Calculated values of degree of spin polarisation near the Fermi level and density of states near the Fermi level for crystals of two elements

The table below lists the degree of spin polarisation near the Fermi level and density of states near the Fermi level of 7 crystals of two elements, as they were calculated with rSCAN in GPAW 26.7.0. Before these calculations, the structures had been relaxed with a different method, PBEsol.

| crystal | degree of spin polarisation (%) | DOS within 0.2 eV of the Fermi level (states/eV per atom) |
|---|---|---|
| MnAu2 (I4/mmm) | 1 | 0.27 |
| Co3Se4 (C2/m) | 3 | 0.46 |
| Al7Co (P-6m2) | 14 | 0.39 |
| Co3W (Cu3Au type) | 38 | 0.34 |
| MnFe (CsCl type) | 51 | 0.96 |
| CrN (rock salt) | 77 | 0.62 |
| CoPd (CsCl type) | 79 | 0.82 |

Where the density of states near the Fermi level was higher, the degree of spin polarisation near the Fermi level was mostly higher too. One exception was Co3Se4: its density of states near the Fermi level was higher than that of Co3W (0.46 states/eV per atom against 0.34 states/eV per atom), yet its degree of spin polarisation near the Fermi level, 3 %, was lower than the 38 % of Co3W.